## Computed band gaps for crystals that contain germanium

For 17 crystals that contain germanium, we calculated the band gaps with HSE06, using the unnamed code, and the results are collected in the table below. All structures had previously been relaxed with PBEsol, a different method from the one used for the properties. The mean atomic mass is included for reference and is obtained from the formula alone, not from the calculations.

```
crystal             band gap (eV)  mean atomic mass (u)
LaMnGe (P4/nmm)               0.0                 88.83
LaRu2Ge2 (I4/mmm)             0.0                 97.26
Cu2GeSe2S (Imm2)              0.0                 64.95
GeSe (rock salt)              0.0                 75.80
InGeBiSe4 (I-4m2)             0.0                101.76
Ge4Te3Se (R3m)                0.3                 94.04
Si4GeSn3 (Cm)                 0.6                 67.64
Si3Ge5 (P-43m)                1.0                 55.93
SiGe (zinc blende)            1.1                 50.36
Mg2ZnGeO4 (P4mm)              1.7                 31.33
Ge2SnN4 (P2_1/m)              2.6                 45.71
Ti2GeSnO8 (Immm)              3.2                 34.59
GeO2 (P4_2/mnm)               3.5                 34.88
HfSi4GeN8 (Pm)                4.2                 33.97
Hf2TiGeO8 (Pm)                5.0                 50.46
Li4Mg2SiGeO8 (Pm)             6.1                 19.07
Hf2SiGeO8 (I-4m2)             6.8                 48.81
```

SiGe and Hf2TiGeO8 have nearly the same mean atomic mass (50.36 u and 50.46 u), but their band gap differs clearly, at 1.1 eV and 5.0 eV. In general, the band gap is smaller where the mean atomic mass is higher, although the trend is not strict. The trend does not hold for Hf2TiGeO8 and Mg2ZnGeO4. Although the mean atomic mass of Hf2TiGeO8, 50.46 u, is higher than that of Mg2ZnGeO4, 31.33 u, its band gap is larger, at 5.0 eV against 1.7 eV. The mean band gap is 5.3 eV among the 3 crystals that contain hafnium and 1.4 eV among the rest.